We calculated the band gaps of 11 crystals of three elements with HSE06+D3(BJ), using VASP, and the results are collected in the table. The structures used here were not relaxed with the same method. They had been relaxed earlier with PBE+D3(BJ). Unlike the other columns, the mean atomic mass needs no calculation beyond the chemical formula.

| crystal | structure | band gap (eV) | mean atomic mass (u) |
|---|---|---|---|
| MgZnBr4 | P2/m | 4.62 | 68 |
| SnPbI4 | P2/m | 2.53 | 139 |
| AgIO4 | I-42m | 1.65 | 50 |
| SnSeS | P2_1/m | 1.30 | 77 |
| Cd3SeS2 | P-3m1 | 0.68 | 80 |
| LiGaI4 | P-4m2 | 0.27 | 97 |
| AuIO4 | I-42m | 0.00 | 65 |
| InBP2 | R3 | 0.00 | 47 |
| InBAs2 | R3 | 0.00 | 69 |
| InBSb2 | R3 | 0.00 | 92 |
| In2SeS2 | P-3m1 | 0.00 | 75 |

Between the mean atomic mass and the band gap there is no clear relation in this table. The mean band gap is 0.00 eV for the 4 crystals that contain indium and 1.58 eV for all the others.